**Crystals of three elements and their band gap and density**

The following table gives the band gap and density for 9 crystals of three elements. Every entry is the result of an r2SCAN calculation performed with VASP.

```
crystal,structure,band gap (eV),density (g/cm³)
Hf3VO8,Cmmm,0.5,8.4
HgPbS2,R-3m,0.3,8.3
Nb2AlC,R-3m,0.0,6.3
BaTiO3,P3m1,2.4,5.6
Cr2CdSe4,spinel,0.8,5.6
TiVSi2,Immm,0.0,4.7
Na3BrCl2,I4/mmm,5.5,2.6
K2ICl,P4/mmm,4.9,2.6
K2CaF4,I4/mmm,6.7,2.5
```

I find that density and band gap tend to move in opposite directions: where the density is higher, the band gap is usually smaller. I note an exception in Hf3VO8 and TiVSi2. Although Hf3VO8 has a higher density (8.4 g/cm³) than TiVSi2 (4.7 g/cm³), its band gap of 0.5 eV is larger than the 0.0 eV found for TiVSi2.